For 15 crystals that contain nickel, the net spin moment per atom, density and density of states near the Fermi level given below were obtained from PBEsol calculations performed in Quantum ESPRESSO.

```
crystal        structure  net moment per atom (μB)  density (g/cm³)  DOS within 0.2 eV of the Fermi level (states/eV per atom)
FeNiPt2             P2/m                     1.079             15.8                                                       0.92
Ni3Au         Cu3Au type                     0.413             12.9                                                       1.68
Co2Ni5Pt          P4/mmm                     0.919             11.4                                                       1.42
NiAuO2          P6_3/mmc                     0.173             10.7                                                       0.57
FeNiPd2             P2/m                     1.097             10.4                                                       0.98
Co3Ni3Sb2           P4mm                     0.140             10.1                                                       0.76
Co2Ni2Pd            R-3m                     1.037              9.9                                                       1.21
Co2NiCu           I4/mmm                     0.988              9.4                                                       1.17
Co3Ni3Cu2          P-4m2                     0.859              9.4                                                       1.31
Co2NiCu3           P-3m1                     0.578              9.3                                                       1.00
Fe3Ni3C2              C2                     0.783              7.9                                                       0.77
Mn2NiCuSb2           R3m                     1.433              7.7                                                       0.38
VNiAs       half-Heusler                     0.629              7.2                                                       0.93
Y2NiO4            I4/mmm                     0.059              6.2                                                       0.24
FeNiF4              Cmmm                     1.000              4.6                                                       0.64
```

Among the entries, the largest net spin moment per atom belongs to Mn2NiCuSb2, at 1.433 μB, and the smallest to Y2NiO4, at 0.059 μB. In this set, density of states near the Fermi level and net spin moment per atom do not appear to be related in any clear way. For Co3Ni3Sb2 and Fe3Ni3C2, the density of states near the Fermi level is almost the same (0.76 states/eV per atom versus 0.77 states/eV per atom), whereas the net spin moment per atom differs distinctly (0.140 μB versus 0.783 μB).